We computed density of states near the Fermi level and work function with LDA in CP2K for 9 films that contain nickel, and the table gives the results. For the structures, we relied on a prior relaxation with PBE.

```
crystal,crystal structure,film,DOS within 0.2 eV of the Fermi level (states/eV per atom),work function (eV)
Ni3Sn4(110),C2/m,7.8 Å,0.7,4.68
AlNi(110),CsCl type,14.3 Å,0.5,4.87
InNi4Sb(11-20),P-6m2,8.6 Å,0.8,4.77
Fe2NiCu(110),P4/mmm,3.6 Å,1.0,4.57
MnNiP(010),Pnma,3.4 Å,0.7,4.48
CoNiSi4(100),C2/m,12.4 Å,0.3,5.05
Fe2Ni(001),I4/mmm,5.6 Å,1.1,4.31
AlNiCu(110),half-Heusler,7.9 Å,0.5,4.60
Co2NiSi6(100),Immm,3.8 Å,0.5,4.87
```

If you compare crystals two at a time, the one with the higher density of states near the Fermi level mostly has the smaller work function. The tendency does not hold for InNi4Sb(11-20) and AlNiCu(110). The density of states near the Fermi level is 0.8 states/eV per atom for InNi4Sb(11-20) and 0.5 states/eV per atom for AlNiCu(110), while the work function is 4.77 eV and 4.60 eV respectively, so the work function of InNi4Sb(11-20) is larger. The work function runs from 4.31 eV for Fe2Ni(001) up to 5.05 eV for CoNiSi4(100).